# Change in volume per atom and maximum atomic spin moment for point defects in crystals that contain oxygen

For 7 point defects in crystals that contain oxygen, the change in volume per atom and maximum atomic spin moment were calculated in the unnamed plane-wave code with r2SCAN. The results are tabulated here.

\begin{tabular}{lrrrr}
\hline
crystal & crystal structure & defect & change in volume (\%) & max. spin moment of an atom (μB) \\
\hline
In2CdO4 & spinel & 6.25\% Mg & -0.8 & 0.076 \\
CaGe2O5 & P-1 & Ga-doped, cell of 32 atoms & 1.6 & 0.291 \\
Mg2TiO4 & spinel & 12.5\% Cl & 9.1 & 0.367 \\
ThHf2O6 & P-31m & 16.7\% N & 2.2 & 0.661 \\
VO2 & rutile & 25\% F & 5.5 & 1.258 \\
SnO2 & Pbcn & 12.5\% Mn & -3.0 & 2.673 \\
Ba2IrO4 & I4/mmm & Fe-doped, cell of 35 atoms & 0.3 & 3.913 \\
\hline
\end{tabular}

Sorting by the change in volume per atom gives no recognizable order in the maximum atomic spin moment. Of all entries, Mg2TiO4 with 12.5% Cl shows the largest change in volume per atom (9.1 %) and SnO2 with 12.5% Mn the smallest change in volume per atom (-3.0 %).